I calculated the band gaps of 13 crystals of two elements with HLE17, using VASP, and collected the results in the following table. The atomic positions and cell shapes came from an earlier relaxation with r2SCAN+D3(BJ). The mean atomic mass followed from the formula and was therefore not one of the calculated results.

| crystal | structure | band gap (eV) | mean atomic mass (u) |
|---|---|---|---|
| InSe | P-6m2 | 0.870 | 96.90 |
| InSe | R3m | 0.868 | 96.90 |
| ZrTe2 | R-3m | 0.000 | 115.47 |
| GaS | C2/m | 2.496 | 50.89 |
| ZrS2 | R-3m | 1.202 | 51.78 |
| ZrSe2 | R-3m | 0.702 | 83.06 |
| PbO | P4/nmm | 2.026 | 111.60 |
| InS | R3m | 1.345 | 73.44 |
| ZrO2 | R-3m | 4.050 | 41.07 |
| GaTe | C2/m | 1.344 | 98.66 |
| GaSe | C2/m | 1.878 | 74.35 |
| InTe | R3m | 0.682 | 121.21 |
| HfSe2 | CdI2 type | 0.862 | 112.14 |

Of all the crystals in the table, ZrO2 had the largest band gap (4.050 eV), and ZrTe2 had the smallest band gap (0.000 eV). When the crystals were compared, those with a larger band gap mostly had a lower mean atomic mass. The trend was broken by PbO and ZrS2: although the band gap of PbO (2.026 eV) was larger than that of ZrS2 (1.202 eV), its mean atomic mass (111.60 u) was higher than that of ZrS2 (51.78 u). Averaged over the 3 crystals that contain tellurium, the band gap was 0.675 eV. For the other crystals it was 1.630 eV. The band gap decreased steadily along the series GaS 2.496 eV, GaSe 1.878 eV, GaTe 1.344 eV, in which one element moved down its group.